Calculated mean nearest-neighbour distance, density and formation energy of crystals of space group I4mm that contain sulfur

I used VASP 6.6.1 with PBE to calculate the mean nearest-neighbour distance, density and formation energy of 12 crystals of space group I4mm that contain sulfur, and the table lists the results. I obtained the mean atomic mass from the formula, not from the calculations.

| crystal | mean atomic mass (u) | mean nearest-neighbour distance (Å) | density (g/cm³) | formation energy (eV/atom) |
|---|---|---|---|---|
| Ca3Zr2Te3S4 | 67.8 | 2.65 | 3.81 | -1.2761 |
| Ge5Te3SeS | 85.7 | 2.67 | 5.53 | -0.1000 |
| ZnPb4Se4S | 124.2 | 2.76 | 7.36 | -0.4862 |
| Mo2TeSO12 | 34.0 | 1.71 | 3.63 | -1.2038 |
| Pb5Te3SeS | 153.0 | 3.08 | 7.72 | -0.4369 |
| Sn5Te2SeS2 | 99.2 | 2.85 | 5.55 | -0.3170 |
| Sn5Te3SeS | 108.7 | 2.94 | 5.86 | -0.3084 |
| InBiSO2 | 77.6 | 2.41 | 7.47 | -0.9178 |
| MgPb4Se4S | 120.1 | 2.86 | 7.11 | -0.6573 |
| Sr3Zr2Te3S4 | 79.7 | 2.72 | 4.28 | -1.4167 |
| ScBiSO2 | 63.6 | 2.35 | 6.53 | -1.8769 |
| Sr2ScS3F | 47.9 | 2.45 | 3.23 | -2.2900 |

- Of the crystals in the table, Pb5Te3SeS has the highest density (7.72 g/cm³) and Sr2ScS3F the lowest (3.23 g/cm³).
- A higher mean atomic mass usually goes together with a higher density in this table.
- Compared with InBiSO2, Sn5Te3SeS has a higher mean atomic mass, 108.7 u against 77.6 u. Its density, however, is lower: 5.86 g/cm³ for Sn5Te3SeS and 7.47 g/cm³ for InBiSO2.
- The volume per atom of Sn5Te3SeS is 30.8 Å³, and that of InBiSO2 is 17.2 Å³. This difference explains why Sn5Te3SeS is less dense than InBiSO2 although its atoms are heavier.
- The density increases steadily along Ge5Te3SeS 5.53 g/cm³, Sn5Te3SeS 5.86 g/cm³, Pb5Te3SeS 7.72 g/cm³, where only one element changes, descending one group.
- The 3 crystals that contain lead have a mean density of 7.40 g/cm³, and the others one of 5.10 g/cm³.

PBE generally gives slightly larger volumes than measured, and hence slightly lower densities.